Distance to the site's neighbours and substitution energy of antimony-doped crystals

For 10 antimony-doped crystals we have calculated the distance to the site's neighbours and substitution energy with SevenNet-l3i5, using SevenNet, and the results are collected in the following table.

```
crystal,crystal structure,defect,mean distance to neighbours (Å),substitution energy (eV)
LiPtF6,R-3,"Sb-doped, cell of 32 atoms",1.92,-6.762
Mg2GeSnO6,R3,"Sb-doped, cell of 40 atoms",2.05,1.073
MgZnO2,Pm,"Sb-doped, cell of 24 atoms",2.25,4.886
Cu2PS4,I-42m,"Sb-doped, cell of 56 atoms",2.39,1.028
Hf3N4,I-43d,"Sb-doped, cell of 28 atoms",2.39,6.255
GeSn,zinc blende,"Sb-doped, cell of 32 atoms",2.68,0.512
Mg4TeS3,P3m1,"Sb-doped, cell of 32 atoms",2.72,1.482
MoTeS,–,"Sb-doped, sheet, cell of 36 atoms",2.80,0.246
CaIn2Si2,Cmm2,"Sb-doped, cell of 30 atoms",2.95,-0.754
Pb4SeS3,Pmmm,"Sb-doped, cell of 32 atoms",3.10,1.477
```

The substitution energy spans a range from -6.762 eV for Sb-doped LiPtF6 up to 6.255 eV for Sb-doped Hf3N4. If one sorts the table by distance to the site's neighbours, the substitution energy shows no clear pattern along the list.

Here the defects carry no charge, and atoms added or removed are exchanged with the pure elements.